# Computed effective electron mass and volume per atom of crystals that contain strontium

The following table gives the effective electron mass and volume per atom for 16 crystals that contain strontium. These values come from PBEsol calculations carried out in VASP. Such calculations leave open whether each crystal can be prepared. Some of them exist only on paper.

```json
[
  {"crystal": "Sr3GeSe", "structure": "P3m1", "electron mass (mₑ)": 0.2, "volume per atom (Å³)": 33.597},
  {"crystal": "SrGa2Se4", "structure": "Cccm", "electron mass (mₑ)": 0.3, "volume per atom (Å³)": 26.136},
  {"crystal": "SrSi2", "structure": "Pnma", "electron mass (mₑ)": 0.3, "volume per atom (Å³)": 24.616},
  {"crystal": "Ba3SrSn4O8", "structure": "P1", "electron mass (mₑ)": 0.7, "volume per atom (Å³)": 18.875},
  {"crystal": "Sr2ZnN2", "structure": "I4/mmm", "electron mass (mₑ)": 0.3, "volume per atom (Å³)": 18.613},
  {"crystal": "Ba3Sr2CdO6", "structure": "Pmmm", "electron mass (mₑ)": 0.4, "volume per atom (Å³)": 18.276},
  {"crystal": "SrTiBi2O6", "structure": "R32", "electron mass (mₑ)": 0.8, "volume per atom (Å³)": 16.118},
  {"crystal": "Sr2ZrPbO6", "structure": "P4mm", "electron mass (mₑ)": 0.2, "volume per atom (Å³)": 14.756},
  {"crystal": "SrO", "structure": "CsCl type", "electron mass (mₑ)": 0.5, "volume per atom (Å³)": 14.738},
  {"crystal": "Sr2HfPbO6", "structure": "Pmm2", "electron mass (mₑ)": 0.3, "volume per atom (Å³)": 14.489},
  {"crystal": "NaSr2IO6", "structure": "Fm-3m", "electron mass (mₑ)": 0.5, "volume per atom (Å³)": 13.308},
  {"crystal": "Sr2NiPtO6", "structure": "P-3m1", "electron mass (mₑ)": 1.2, "volume per atom (Å³)": 12.905},
  {"crystal": "Sr2GaSbO6", "structure": "P4/mbm", "electron mass (mₑ)": 0.3, "volume per atom (Å³)": 12.280},
  {"crystal": "SrTiO3", "structure": "Imma", "electron mass (mₑ)": 0.6, "volume per atom (Å³)": 11.806},
  {"crystal": "SrCaTi2O6", "structure": "Amm2", "electron mass (mₑ)": 0.6, "volume per atom (Å³)": 11.681},
  {"crystal": "SrSiGePbO6", "structure": "Pmmm", "electron mass (mₑ)": 0.2, "volume per atom (Å³)": 10.576}
]
```

In this table, the effective electron mass and the volume per atom vary largely independently of each other. Of the crystals in the table, Sr3GeSe has the largest volume per atom (33.597 Å³) and SrSiGePbO6 the smallest volume per atom (10.576 Å³).